For 9 arsenic vacancies in crystals that contain arsenic, the outward shift of the neighbours, defect formation energy and maximum shift of a host atom were calculated with PBE using VASP 6.6.1, and the results are given below.

```
crystal	crystal structure	defect	mean outward shift of neighbours (Å)	defect formation energy (eV)	max. shift of a host atom (Å)
Al6SbAs5	P3m1	As vacancy (site 2 of 5), cell of 35 atoms	-0.47	3.5	1.361
Al5GaAs2N4	P3m1	As vacancy (site 1 of 2), cell of 35 atoms	-0.35	-0.5	0.389
Al6SbAs4P	P3m1	As vacancy (site 3 of 4), cell of 47 atoms	-0.27	3.8	0.621
Al3In3As5P	Pmm2	As vacancy (site 3 of 5), cell of 23 atoms	-0.19	2.1	0.807
Al5GaAs5P	Pm	As vacancy (site 2 of 5), cell of 23 atoms	-0.17	3.8	0.544
InMo6As	Pm-3	As vacancy, cell of 31 atoms	-0.06	2.9	0.068
Li4ZnCd3As4	P-43m	As vacancy, cell of 23 atoms	-0.02	2.2	0.432
Li3As	P6/mmm	As vacancy, cell of 31 atoms	0.04	3.7	0.063
Hf3As2S3	P-62m	As vacancy, cell of 23 atoms	0.23	1.6	0.336
```

In general, a larger outward shift of the neighbours goes with a smaller maximum shift of a host atom in this table, although the relation does not hold for every pair. Against this tendency, the maximum shift of a host atom of the As vacancy in Al3In3As5P (0.807 Å) is larger than that of the As vacancy in Al5GaAs2N4 (0.389 Å), even though the outward shift of the neighbours of the As vacancy in Al3In3As5P (−0.19 Å) is larger than that of the As vacancy in Al5GaAs2N4 (−0.35 Å). Among the listed crystals, the maximum shift of a host atom of the As vacancy in Al6SbAs5 is largest and that of the As vacancy in Li3As is smallest, with 1.361 Å and 0.063 Å respectively. All defects are treated as neutral. Their energies refer to atoms exchanged with the pure elements.